For 11 crystals that contain nitrogen the table gives density of states near the Fermi level, mean nearest-neighbour distance and density. The numbers were calculated with BLYP, run in VASP.

```
crystal  structure  DOS within 0.2 eV of the Fermi level (states/eV per atom)  mean nearest-neighbour distance (Å)  density (g/cm³)
Hf3TiN4       Pmmm                                                       0.38                               2.2514           11.403
ZrCuN2        P3m1                                                       1.02                               2.0593            5.991
Hf3NbN4       Pmmm                                                       0.35                               2.2529           11.887
NbN        WC type                                                       0.12                               2.2762            7.689
Ti2CN          R3m                                                       0.47                               2.0255            3.885
Ti2NbN3      P-3m1                                                       0.49                               2.1639            6.159
HfMo2N        Cmmm                                                       0.84                               2.1791           10.482
NiSnN2        P3m1                                                       0.65                               2.0548            6.151
V4N          Pm-3m                                                       1.40                               2.1519            5.759
ZrHf3N4       Pmmm                                                       0.33                               2.2845           11.615
Zr2CN          R3m                                                       0.43                               2.1882            5.275
```

Mean nearest-neighbour distance and density of states near the Fermi level roughly move against each other: where the mean nearest-neighbour distance is larger, the density of states near the Fermi level is mostly lower. The trend fails for HfMo2N and Ti2CN. HfMo2N leads in mean nearest-neighbour distance, 2.1791 Å to 2.0255 Å, and yet its density of states near the Fermi level of 0.84 states/eV per atom is higher than the 0.47 states/eV per atom of Ti2CN. Split the table: the 3 crystals that contain niobium average 0.32 states/eV per atom in density of states near the Fermi level, the remaining ones 0.69 states/eV per atom.